Calculated volume per atom, density of states near the Fermi level and formation energy of crystals of space group P4/mmm that contain tungsten

This table collects calculated volume per atom, density of states near the Fermi level and formation energy for 17 crystals of space group P4/mmm that contain tungsten. The calculations were carried out in Quantum ESPRESSO with PBEsol.

| crystal | volume per atom (Å³) | DOS within 0.2 eV of the Fermi level (states/eV per atom) | formation energy (eV/atom) |
|---|---|---|---|
| TiRu6W | 13.9 | 1.17 | −0.1009 |
| CoPtW6 | 14.9 | 0.93 | 0.1215 |
| NiW | 13.0 | 0.92 | 0.0565 |
| PtRuW6 | 15.3 | 0.91 | 0.1235 |
| TaCo6W | 11.3 | 0.90 | −0.1649 |
| TaRu3W4 | 15.1 | 0.88 | 0.0689 |
| PtRhW6 | 15.3 | 0.87 | 0.0498 |
| TaAl6W | 15.3 | 0.59 | −0.0483 |
| WMo3 | 15.4 | 0.57 | −0.0099 |
| TaWN2 | 10.2 | 0.52 | −0.5018 |
| Al5PtW2 | 15.0 | 0.52 | −0.1478 |
| K2ZrWSe6 | 26.4 | 0.48 | −0.7027 |
| NbAl6W | 15.2 | 0.41 | −0.2699 |
| K2ZrWS6 | 22.8 | 0.38 | −0.9436 |
| VWSi4 | 12.9 | 0.31 | −0.4964 |
| ReWO6 | 13.5 | 0.16 | −1.9687 |
| K2ZrWO6 | 13.2 | 0.10 | −2.5145 |

Of the crystals in the table, PtRuW6 has the highest formation energy (0.1235 eV/atom) and K2ZrWO6 has the lowest formation energy (−2.5145 eV/atom). Broadly speaking, the formation energy and the density of states near the Fermi level rise together, though there are some exceptions. One exception concerns TaRu3W4 and TiRu6W. The formation energy is higher for TaRu3W4 (0.0689 eV/atom) than for TiRu6W (−0.1009 eV/atom), while the density of states near the Fermi level of TaRu3W4, at 0.88 states/eV per atom, is lower than that of TiRu6W, at 1.17 states/eV per atom. Going down the group in the series K2ZrWO6 −2.5145 eV/atom, K2ZrWS6 −0.9436 eV/atom, K2ZrWSe6 −0.7027 eV/atom, the formation energy goes up at every step. The 3 crystals that contain zirconium have a mean formation energy of −1.3869 eV/atom, whereas the others have a mean of −0.2349 eV/atom.